We report here the Young's modulus and elastic constant C44 of 13 crystals of space group Pm-3m, each calculated with PET-OMAD-S in UPET.

```json
[
  {"crystal": "TeSe7", "Young's modulus (GPa)": 43.52, "C44 (GPa)": 8.4},
  {"crystal": "Zn3GaN", "Young's modulus (GPa)": 33.17, "C44 (GPa)": 14.0},
  {"crystal": "Si", "Young's modulus (GPa)": 104.09, "C44 (GPa)": 17.2},
  {"crystal": "Ca3SnS", "Young's modulus (GPa)": 69.00, "C44 (GPa)": 19.6},
  {"crystal": "Sr3BiN", "Young's modulus (GPa)": 99.27, "C44 (GPa)": 41.7},
  {"crystal": "Ca3SbN", "Young's modulus (GPa)": 124.04, "C44 (GPa)": 53.7},
  {"crystal": "LuRh3B", "Young's modulus (GPa)": 194.28, "C44 (GPa)": 57.0},
  {"crystal": "CdNi3C", "Young's modulus (GPa)": 200.66, "C44 (GPa)": 58.4},
  {"crystal": "Sc3AlO", "Young's modulus (GPa)": 165.12, "C44 (GPa)": 70.2},
  {"crystal": "Sc3TlC", "Young's modulus (GPa)": 191.51, "C44 (GPa)": 78.8},
  {"crystal": "Ti3CdC", "Young's modulus (GPa)": 231.71, "C44 (GPa)": 81.1},
  {"crystal": "HfTa3CN3", "Young's modulus (GPa)": 390.25, "C44 (GPa)": 100.5},
  {"crystal": "BaB6", "Young's modulus (GPa)": 332.22, "C44 (GPa)": 129.5}
]
```

Among the crystals listed, the highest Young's modulus is found for HfTa3CN3, at 390.25 GPa, while Zn3GaN has the lowest, at 33.17 GPa. Across the table, elastic constant C44 and Young's modulus broadly rise together. For Sc3AlO and LuRh3B, the trend does not hold: the elastic constant C44 is 70.2 GPa for Sc3AlO and 57.0 GPa for LuRh3B, whereas the Young's modulus is 165.12 GPa and 194.28 GPa, respectively, so the Young's modulus of Sc3AlO is lower. The 4 crystals that contain carbon have a mean Young's modulus of 253.53 GPa, compared with 129.41 GPa for the rest.